Computed maximum gap near the Fermi level and maximum atomic spin moment, point defects in crystals that contain oxygen

The table lists the maximum gap near the Fermi level and maximum atomic spin moment of 12 point defects in crystals that contain oxygen, calculated with HSE06+D3(BJ)-ATM in the unnamed code. Structure relaxation had been done beforehand with PBEsol.

```
crystal     crystal structure                                                                  defect  max. gap near the Fermi level (eV)  max. spin moment of an atom (μB)
SrTiGeO5               P2_1/c                                            Sr vacancy, cell of 31 atoms                                2.46                              0.68
Si2CO6                     C2                                                                   25% B                                7.18                              0.23
In2SiGeO7                  Cm                                              Al-doped, cell of 44 atoms                                2.50                              0.41
LaSc2RuO6                  R3                                              Sn-doped, cell of 40 atoms                                1.49                              0.44
MgZnO2                   R-3m  Mg vacancy, −1.5% biaxial strain in the (0001) plane, cell of 27 atoms                                4.15                              0.21
Ba3HfTi2O9               Cmm2                                               P-doped, cell of 30 atoms                                1.33                              0.41
La2O3                   P-3m1                                                                16.7% Sr                                5.17                              0.21
La2SeO2                 P-3m1                                              Eu-doped, cell of 30 atoms                                2.04                              5.93
ScGaO3                    R3c                                                                  25% Sn                                3.02                              0.17
MgZn4Cd3O8                 Cm                              Zn vacancy (site 3 of 3), cell of 31 atoms                                1.06                              0.48
TiSi2O6                    C2                                              Ag-doped, cell of 36 atoms                                3.03                              0.29
ZnO                 rock salt                                            Zn vacancy, cell of 53 atoms                                2.72                              0.15
```

In general, the maximum atomic spin moment decreases as the maximum gap near the Fermi level increases, though not in every case. Compare Si2CO6 with 25% B and the Zn vacancy in ZnO. With 7.18 eV, the maximum gap near the Fermi level of Si2CO6 with 25% B is larger than the 2.72 eV of the Zn vacancy in ZnO, yet its maximum atomic spin moment, 0.23 μB, is larger than 0.15 μB. At 5.93 μB, the maximum atomic spin moment of Eu-doped La2SeO2 is the largest in the table. At 0.15 μB, that of the Zn vacancy in ZnO is the smallest. Splitting the table by whether the crystals contain lanthanum gives a mean maximum atomic spin moment of 2.19 μB for those 3 and 0.34 μB for the others.